Each row is one of 15 crystals that contain cadmium. The columns give band gap and effective electron mass. Every value was calculated with PBE, using VASP 6.6.1.

| crystal | band gap (eV) | electron mass (mₑ) |
|---|---|---|
| ZnBe10CdO12 (P1) | 3.242 | 0.6 |
| VCdAgO4 (Pnma) | 1.862 | 0.9 |
| ScAl2InCd2O8 (Pm) | 1.567 | 0.3 |
| Sc2CdS4 (I-42d) | 1.276 | 0.8 |
| Cd4PbSe5 (Imm2) | 1.185 | 0.8 |
| Mg2ZnCd3Te6 (C222) | 1.172 | 0.1 |
| Mg3Cd5Te8 (Amm2) | 1.152 | 0.1 |
| ZnCd5S6 (Cm) | 1.125 | 0.1 |
| CdS (wurtzite) | 1.106 | 0.1 |
| MgCdO2 (Cm) | 1.055 | 0.2 |
| BeCd2TeSe2 (P3m1) | 0.919 | 0.1 |
| MgCd2TeSe2 (P3m1) | 0.685 | 0.1 |
| In2CdTe2Se2 (Aem2) | 0.651 | 0.1 |
| Cd12TeSe9S2 (Cm) | 0.594 | 0.1 |
| Zn2CdTeSe2 (P3m1) | 0.405 | 0.1 |

Sorting by band gap roughly sorts by effective electron mass too. The crystals with a larger band gap mostly show a larger effective electron mass. The trend fails for Mg2ZnCd3Te6 and MgCdO2. By band gap, Mg2ZnCd3Te6 is ahead: 1.172 eV against 1.055 eV. By effective electron mass, the result is smaller for Mg2ZnCd3Te6: 0.1 mₑ against 0.2 mₑ.